### Computed minimum direct gap and effective electron mass for crystals that contain strontium

The following table gives calculated minimum direct gap and effective electron mass for 10 crystals that contain strontium. The calculations used revTPSS and were carried out in VASP 6.6.1. Before these calculations, all structures had been relaxed with r2SCAN.

| crystal | structure | minimum direct gap (eV) | electron mass (mₑ) |
|---|---|---|---|
| Sr2HfSnO6 | Fm-3m | 4.16 | 0.334 |
| SrCaHfSnO6 | F-43m | 3.99 | 0.345 |
| Sr2HfGeO6 | Fm-3m | 4.74 | 0.357 |
| Sr3HfSnO7 | I4mm | 3.60 | 0.410 |
| Sr3HfGeO7 | I4mm | 3.37 | 0.483 |
| SrCaZrHfO6 | F-43m | 3.61 | 0.492 |
| SrCaZr2O6 | P4/mmm | 3.76 | 0.498 |
| Sr3ZrHfO7 | I4mm | 3.63 | 0.523 |
| SrCaHfTiO6 | F-43m | 2.64 | 0.604 |
| Sr3HfTiO7 | I4mm | 2.23 | 0.661 |

Sorting by effective electron mass and by minimum direct gap gives broadly opposite orders, since crystals with a larger effective electron mass tend to have a smaller minimum direct gap. SrCaZr2O6 and Sr3HfSnO7 go against this tendency. The effective electron mass of SrCaZr2O6 (0.498 mₑ) is larger than that of Sr3HfSnO7 (0.410 mₑ), yet its minimum direct gap (3.76 eV) is larger than the minimum direct gap of Sr3HfSnO7 (3.60 eV). The largest minimum direct gap in the table belongs to Sr2HfGeO6, and the smallest minimum direct gap belongs to Sr3HfTiO7.